**Computed effective electron mass and lattice parameter a across crystals of space group R3m that contain sulfur**

The table below lists effective electron mass and lattice parameter a for 6 crystals of space group R3m that contain sulfur, all calculated at the vdW-DF-C09 level with SIESTA.

```
crystal,electron mass (mₑ),a (Å)
CdPbSeS,0.209,4.1005
Ge2Bi2Te4S,0.200,4.2129
Ge2As2Te4S,0.168,4.0516
InSb3S6,0.225,3.9053
Cd5SeS4,0.101,4.1738
WS2,0.525,3.1627
```

With some exceptions, the crystals whose lattice parameter a is larger show a smaller effective electron mass. Against this trend, CdPbSeS has a larger lattice parameter a than Ge2As2Te4S (4.1005 Å and 4.0516 Å), but its effective electron mass of 0.209 mₑ is larger than the 0.168 mₑ of Ge2As2Te4S.

Some of these crystals exist only on paper, and calculations like these do not tell whether all of them can be made.